## Effective electron mass and volume per atom in a set of crystals that contain oxygen

Using SIESTA 5.4.2 with PBEsol+U, the effective electron mass and volume per atom of 17 crystals that contain oxygen were calculated, and they are listed in the following table.

```
crystal       structure  electron mass (mₑ)  volume per atom (Å³)
Sr2ZrTiO6        P4/mcc                 0.8                  12.9
ZrHf2TiO8          C222                 0.8                  13.4
MgTiO3             P4mm                 0.5                  12.3
SnSiO4             Cmmm                 0.2                  10.1
Ba2TiSnO6        P4/mmm                 0.3                  13.6
BaSrTi2O6        P4/mmm                 0.6                  12.4
Zr2HfTiO8            P2                 0.8                  13.5
AuReO4           I4_1/a                 0.6                  13.3
Nb2MoO8            Cmm2                 1.1                  13.9
HfTiO4            I-4m2                 0.8                  12.7
NiPbBi2O6            R3                 1.5                  13.8
TaSbO5             Amm2                 0.5                  14.1
Ba2SrHf2TiO9       Cmmm                 0.7                  13.6
Na3CuO2            R-3c                 0.7                  14.5
ScAlCu2O4         P-3m1                 0.6                  11.4
Ba2TiSnO6          Amm2                 0.3                  13.6
TaNbO5           Pmn2_1                 0.5                  13.9
```

The largest volume per atom belongs to Na3CuO2, at 14.5 Å³, while SnSiO4 has the smallest, at 10.1 Å³. In this table, the effective electron mass and the volume per atom show no clear relation.